# Comparing films with (11-20) faces by surface energy and mean nearest-neighbour distance

Below you will find 8 films with (11-20) faces. Their surface energy and mean nearest-neighbour distance were calculated with PET-OMat-S, and UPET 0.3.1 was the program used.

| crystal | crystal structure | film | surface energy (J/m²) | mean nearest-neighbour distance (Å) |
|---|---|---|---|---|
| Al2SbAs(11-20) | R3m | 10.6 Å | 0.6 | 2.52 |
| Al4GaSb2As3(11-20) | R3m | 4.2 Å | 0.5 | 2.47 |
| MnCdTe2(11-20) | P-3m1 | 8.5 Å | 0.1 | 2.86 |
| NbVN2(11-20) | P-6m2 | 8.6 Å | 2.1 | 2.03 |
| TiTaSi2(11-20) | R-3m | 3.6 Å | 1.7 | 2.47 |
| AuSnBi(11-20) | P3m1 | 6.3 Å | 0.4 | 2.84 |
| GaIn4As3P2(11-20) | R3m | 6.3 Å | 0.5 | 2.56 |
| ScVC2(11-20) | R-3m | 6.1 Å | 2.2 | 1.99 |

As a general pattern, the surface energy tends to be lower where the mean nearest-neighbour distance is larger. Some crystals may not follow it. Exceptions do occur, such as Al2SbAs(11-20) compared with Al4GaSb2As3(11-20). With 2.52 Å against 2.47 Å, Al2SbAs(11-20) has the larger mean nearest-neighbour distance, but its surface energy (0.6 J/m²) is higher than that of Al4GaSb2As3(11-20) (0.5 J/m²).

Splitting the table into two groups helps. Those that contain arsenic, 3 crystals in all, average 0.5 J/m² in surface energy, compared with 1.3 J/m² for the rest. The highest surface energy belongs to ScVC2(11-20), at 2.2 J/m². At the other end sits MnCdTe2(11-20), whose surface energy of 0.1 J/m² is the lowest in the table.